For 9 point defects in crystals that contain indium, the table gives defect formation energy and maximum shift of a host atom as calculated with PET-OMat-S in UPET 0.3.1.

| crystal | crystal structure | defect | defect formation energy (eV) | max. shift of a host atom (Å) |
|---|---|---|---|---|
| In2AsP | P3m1 | In interstitial, cell of 33 atoms | 1.76 | 0.3 |
| AlIn6Sb7 | R3 | Sb interstitial, cell of 43 atoms | 2.20 | 1.5 |
| In2CuO4 | spinel | Cu vacancy, cell of 27 atoms | 2.82 | 0.2 |
| Al3InC3 | P-6m2 | Al vacancy (4-fold site), cell of 27 atoms | 2.46 | 1.1 |
| AlIn3As3P | P3m1 | Al-on-P antisite, cell of 32 atoms | 2.58 | 0.2 |
| AlIn3N4 | P3m1 | In-on-Al antisite, cell of 32 atoms | 2.16 | 0.2 |
| Y2AlGa2InN6 | P1 | N vacancy (site 6 of 6), cell of 35 atoms | 2.15 | 0.3 |
| InBi2SbTe6 | – | Sb-on-Te antisite (next to 2 Bi and 1 Sb), sheet, cell of 20 atoms | 1.02 | 0.8 |
| ScZnInO4 | R3m | Sc vacancy, cell of 27 atoms | 11.99 | 0.4 |

The defect formation energy does not follow the maximum shift of a host atom in any clear way here. At 11.99 eV, the defect formation energy of the Sc vacancy in ScZnInO4 is the highest in the table. At 1.02 eV, that of the Sb-on-Te antisite in InBi2SbTe6 is the lowest.

The defects are neutral, and their energies refer to atoms exchanged with the pure elements.